This table lists the elastic constant C44 and maximum zone-centre phonon frequency without LO shift of 14 crystals that contain titanium. All values were calculated with PET-MAD-S 1.6 in UPET.

```
crystal,C44 (GPa),"max. phonon at Γ, no LO shift (cm⁻¹)"
TiTlCuN2 (P-4m2),12,533
Cs4TiSnCl12 (P4/mmm),8,333
ScTi5 (P-62m),26,250
TiCu (WC type),18,267
Ti4Al3 (P6_3/m),60,342
TiNbSi2 (P-6m2),145,416
TiAlWC (P-6m2),134,643
TiMoCN (P3m1),128,686
Ti3In3Ir2 (P-62m),69,335
TiTaNbC3 (P3m1),200,604
Ti2Ta3V2C7 (R-3m),201,693
Ti4Al3 (P6/mmm),84,489
Ti3AlSi2 (P6_3/mmc),106,454
TiAgRu2 (P4/mmm),67,245
```

- Which crystal has the highest elastic constant C44? It is Ti2Ta3V2C7, at 201 GPa. The lowest belongs to Cs4TiSnCl12, at 8 GPa.
- A rough rule holds in this set. A higher maximum zone-centre phonon frequency without LO shift tends to come with a higher elastic constant C44. Treat it as a tendency only.
- Here is a case that breaks the rule. TiTlCuN2 has a maximum zone-centre phonon frequency without LO shift of 533 cm⁻¹, Ti3In3Ir2 one of 335 cm⁻¹. So the maximum zone-centre phonon frequency without LO shift is higher for TiTlCuN2. Its elastic constant C44 is 12 GPa, though, and that is lower than 69 GPa for Ti3In3Ir2.
- Look at the 4 crystals that contain carbon. On average their elastic constant C44 is 166 GPa. For all the others it is 60 GPa.